The mean nearest-neighbour distance and bulk modulus of crystals that contain gallium

The mean nearest-neighbour distance and bulk modulus of 11 crystals that contain gallium are shown below. They were computed with the unnamed plane-wave code at the r2SCAN+D4 level.

| crystal | mean nearest-neighbour distance (Å) | bulk modulus (GPa) |
|---|---|---|
| AlGaS3 (R3c) | 2.367 | 105 |
| Al2GaInS6 (R3) | 2.398 | 99 |
| GaAlP2 (Pmn2_1) | 2.357 | 91 |
| Ga4AsP3 (Amm2) | 2.361 | 86 |
| GaAlAs2 (R3m) | 2.447 | 76 |
| Ga3InAs4 (P-43m) | 2.478 | 70 |
| GaInAs2 (P-4m2) | 2.508 | 66 |
| GaIn3As4 (P-43m) | 2.534 | 63 |
| GaAlSb2 (Pmn2_1) | 2.649 | 56 |
| GaIn2Sb2As (P3m1) | 2.651 | 52 |
| Ga3InSe2S2 (P3m1) | 2.441 | 31 |

The mean nearest-neighbour distance ranges from 2.357 Å for GaAlP2 to 2.651 Å for GaIn2Sb2As. Crystals with a larger mean nearest-neighbour distance mostly have a lower bulk modulus. The tendency does not hold for GaInAs2 and Ga3InSe2S2. The mean nearest-neighbour distance of GaInAs2 is larger: 2.508 Å against 2.441 Å. But its bulk modulus is higher: 66 GPa against 31 GPa. A similar mean nearest-neighbour distance does not mean a similar bulk modulus. GaAlAs2 and Ga3InSe2S2 have a mean nearest-neighbour distance of 2.447 Å and 2.441 Å, but a bulk modulus of 76 GPa and 31 GPa.